Formation energy and volume per atom for a set of crystals of space group P4/mmm

For 11 crystals of space group P4/mmm, the formation energy and volume per atom were calculated with MACE-MPA-0+D3(BJ), using MACE, and the results are collected in the following table.

| crystal | formation energy (eV/atom) | volume per atom (Å³) |
|---|---|---|
| CsZr2BiO6 | -2.65 | 14.808 |
| BaCaZr2O6 | -3.38 | 14.665 |
| ScPb2BiO6 | -1.79 | 14.626 |
| Sr2ZrHfO6 | -3.52 | 14.262 |
| BaCaHf2O6 | -3.55 | 14.111 |
| Sr2HfSnO6 | -3.05 | 13.754 |
| ScNbPb2O6 | -2.42 | 13.701 |
| HfTi2Pb3O9 | -2.58 | 12.978 |
| Ce3HfO8 | -3.66 | 12.665 |
| BaSr2Ti3O9 | -3.36 | 12.302 |
| BaCaTi2O6 | -3.32 | 12.200 |

The largest volume per atom in the table is found for CsZr2BiO6, at 14.808 Å³, and the smallest volume per atom for BaCaTi2O6, at 12.200 Å³. For the crystals listed here, the volume per atom cannot be predicted from the formation energy in any clear way. The table may be divided into the 3 crystals that contain titanium and the others. The mean volume per atom is 12.493 Å³ in the first group and 14.074 Å³ in the second.

The calculations do not decide whether all the crystals can be made, and some of them have not been made at all.